Below, 10 crystals of three elements are listed together with their minimum direct gaps, which were obtained from WC calculations in GPAW. Prior to these calculations, all structures were relaxed with r2SCAN. The values of mean atomic mass were obtained from the formula, not from the calculations.

```
crystal                     mean atomic mass (u)  minimum direct gap (eV)
Al2GaP3 (I-4m2)                             36.1                    1.770
AlGa2N3 (Imm2)                              34.7                    2.500
LiGaO2 (I4_1/amd)                           27.2                    3.700
ZnGeN2 (Pna2_1)                             41.5                    1.852
YGa5N6 (P-3m1)                              43.5                    0.814
WGeO4 (Pnna)                                53.4                    1.232
Al3InN4 (Cm)                                31.5                    2.221
RbCdBr3 (cubic perovskite)                  87.5                    1.124
WTeO6 (P6/mmm)                              50.9                    0.230
Li4HN (I4_1/a)                               7.1                    2.307
```

The minimum direct gap ranges from 0.230 eV for WTeO6 to 3.700 eV for LiGaO2. Where the mean atomic mass is higher, the minimum direct gap is mostly smaller.

An exception is found in WGeO4 and YGa5N6: the mean atomic mass of WGeO4 is higher (53.4 u against 43.5 u), yet its minimum direct gap is larger (1.232 eV against 0.814 eV). A further exception is found for RbCdBr3 and WTeO6: the mean atomic mass of RbCdBr3 is higher (87.5 u against 50.9 u), yet its minimum direct gap is larger (1.124 eV against 0.230 eV).